**Calculated mean nearest-neighbour distance and band gap of crystals that contain yttrium**

The calculations used PBE in CP2K 2026.2 and cover 12 crystals that contain yttrium. For each, the table gives the mean nearest-neighbour distance and band gap.

| crystal | mean nearest-neighbour distance (Å) | band gap (eV) |
|---|---|---|
| YScGa4N6 (Cm) | 2.0108 | 2.51 |
| Y2Al3N5 (Immm) | 2.1398 | 1.13 |
| Y3GaN4 (P-43m) | 2.1458 | 0.39 |
| YAlN2 (P4/mmm) | 2.2959 | 0.28 |
| Y2InN3 (I4/mmm) | 2.3935 | 0.79 |
| YIr2Si2 (I4/mmm) | 2.5501 | 0.00 |
| Y3C2I (P-3m1) | 2.6121 | 0.33 |
| Y2ZnSe4 (spinel) | 2.6322 | 0.20 |
| LaYPt4Ge4 (P4mm) | 2.6671 | 0.00 |
| YS (rock salt) | 2.7581 | 0.00 |
| YZrTaV (Pmm2) | 2.8957 | 0.00 |
| YHg (CsCl type) | 3.2326 | 0.00 |

A larger band gap generally goes with a smaller mean nearest-neighbour distance, although not in every case. The tendency does not hold for Y2ZnSe4 and YIr2Si2. Although Y2ZnSe4 has a larger band gap, 0.20 eV compared with 0.00 eV, its mean nearest-neighbour distance of 2.6322 Å is larger than the 2.5501 Å of YIr2Si2.